**Table of band gap and formation energy for crystals that contain silicon**

For 18 crystals that contain silicon, band gap and formation energy as calculated with PBE using ABINIT. Unlike the other columns, mean atomic mass follows directly from the formula.

| crystal | band gap (eV) | mean atomic mass (u) | formation energy (eV/atom) |
|---|---|---|---|
| Si5Sn2C (Cmm2) | 0.0 | 48.7 | 0.352 |
| SiGe2Pb3 (P3m1) | 0.0 | 132.5 | 0.320 |
| Si3SnC4 (P-43m) | 1.8 | 31.4 | 0.084 |
| Si5Ge8Sn3 (Cm) | 0.0 | 67.3 | 0.064 |
| SiGe3 (P3m1) | 0.0 | 61.5 | 0.033 |
| HfSiC2 (P6_3mc) | 1.1 | 57.6 | -0.078 |
| TiMoSi2 (P-6m2) | 0.0 | 50.0 | -0.364 |
| SrSi2 (P4_132) | 0.0 | 47.9 | -0.370 |
| ZnSiN2 (P3m1) | 0.7 | 30.4 | -0.454 |
| ZrHf2Ti4NbSi8 (Pmm2) | 0.0 | 59.8 | -0.470 |
| NbV2Si6 (C222) | 0.0 | 40.4 | -0.488 |
| Zr2Si2GeSnN8 (Pm) | 1.8 | 38.7 | -0.673 |
| AlAgSi2N4 (I-4) | 1.7 | 30.9 | -0.742 |
| ZrSi5N8 (R-3m) | 1.6 | 24.6 | -0.802 |
| SiGe2Sn3O12 (P2) | 2.4 | 40.1 | -1.612 |
| SiGeSn2O8 (Pm) | 1.2 | 38.8 | -1.727 |
| Zr2SiGeO8 (Cmm2) | 2.5 | 34.3 | -2.598 |
| ZrHfSi2O8 (I-4m2) | 4.7 | 37.8 | -3.125 |

Mostly, a crystal with a larger band gap has a lower formation energy. Si3SnC4 and NbV2Si6 go against this. Si3SnC4 has the larger band gap (1.8 eV against 0.0 eV) but a higher formation energy (0.084 eV/atom against -0.488 eV/atom).

Mean formation energy: -2.265 eV/atom for the 4 crystals that contain oxygen, -0.256 eV/atom for the rest. Formation energy is highest for Si5Sn2C (0.352 eV/atom) and lowest for ZrHfSi2O8 (-3.125 eV/atom).